The following table covers 9 crystals of space group I-42d. The longitudinal speed of sound, lattice parameter c and bulk modulus given there were calculated in SevenNet with SevenNet-l3i5+D3(BJ).

```
crystal	longitudinal speed of sound (km/s)	c (Å)	bulk modulus (GPa)
LiGaSe2	3.7	10.84	38.6
AgInTe2	3.0	12.83	38.9
GaAgTe2	3.1	12.07	43.9
InAlSb2	3.7	12.67	48.2
ZnPbP2	3.8	11.67	55.5
AlInAs2	4.5	11.78	60.0
AgGaS2	4.3	10.37	67.5
AlInP2	5.6	11.31	69.3
AlAgS2	4.8	10.32	72.0
```

At 72.0 GPa, the bulk modulus of AlAgS2 is the highest in the table. That of LiGaSe2, at 38.6 GPa, is the lowest. The bulk modulus and the longitudinal speed of sound tend to rise together: crystals with a higher bulk modulus mostly show a higher longitudinal speed of sound. An exception can be seen in GaAgTe2, whose bulk modulus (43.9 GPa) is higher than that of LiGaSe2 (38.6 GPa), while its longitudinal speed of sound (3.1 km/s) is lower than that of LiGaSe2 (3.7 km/s). Averaged over the 4 crystals that contain aluminium, the bulk modulus is 62.4 GPa. For the remaining crystals it is 48.9 GPa.